**Calculated ionisation energy, electron affinity and band gap of films that contain oxygen**

The data set covers 7 films that contain oxygen. Their ionisation energy, electron affinity and band gap are computed values, from rev-vdW-DF2 calculations run in VASP. All structures were relaxed with r2SCAN in an earlier step, and were not relaxed again for these calculations.

```
crystal,crystal structure,film,ionisation energy (eV),electron affinity (eV),band gap (eV)
ZrHfO4(010),Pc,5.2 Å,7.51,3.6,3.91
CaMoO4(001),I4_1/a,11.3 Å,7.59,4.3,3.31
Ga2O3(0001),R-3c,4.5 Å,6.30,4.1,2.22
SnSiO4(010),Cmmm,16.1 Å,7.34,5.8,1.58
CdGeO3(11-20),R-3c,5.3 Å,6.41,5.2,1.20
Ta2O5(010),Pmmn,13.0 Å,5.80,4.8,1.03
ZnCdO2(11-20),P3m1,10.1 Å,5.89,5.3,0.63
```

On the whole, band gap and ionisation energy rise together: where the band gap is larger, the ionisation energy tends to be higher as well. ZrHfO4(010) and CaMoO4(001) go against this tendency. The band gap of ZrHfO4(010) is larger (3.91 eV compared with 3.31 eV), but its ionisation energy, at 7.51 eV, is lower than the 7.59 eV of CaMoO4(001).